Shear modulus, elastic constant C11, volume per atom and Debye temperature calculated for crystals of four elements

The following table gives the shear modulus, elastic constant C11, volume per atom and Debye temperature of 8 crystals of four elements, as calculated in UPET 0.3.1 with PET-MAD-S 1.6.

```
crystal      structure  shear modulus (GPa)  C11 (GPa)  volume per atom (Å³)  elastic Debye temperature (K)
ZnCd3Te3Se         R3m                 13.9         64                  31.9                            166
TiTl2As2S6         P-3                 15.5         82                  24.8                            203
AlGaIn4Sb6        P3m1                 22.5         78                  33.0                            211
AlGaIn2Sb4       I-42m                 23.2         66                  32.0                            219
MgSnTeC            R3m                 21.2         86                  24.7                            241
Si5Ge5Sn2C2        R3m                 47.7        142                  19.8                            395
Ti4InGeC2        P-6m2                 94.1        252                  14.2                            543
ScV2N2Cl         P-6m2                 92.3        250                  12.2                            632
```

The shear modulus ranges from 13.9 GPa for ZnCd3Te3Se to 94.1 GPa for Ti4InGeC2. In most cases, a higher shear modulus goes together with a higher Debye temperature. One exception: AlGaIn4Sb6 has a higher shear modulus than MgSnTeC (22.5 GPa against 21.2 GPa), while the Debye temperature of AlGaIn4Sb6 is lower (211 K against 241 K).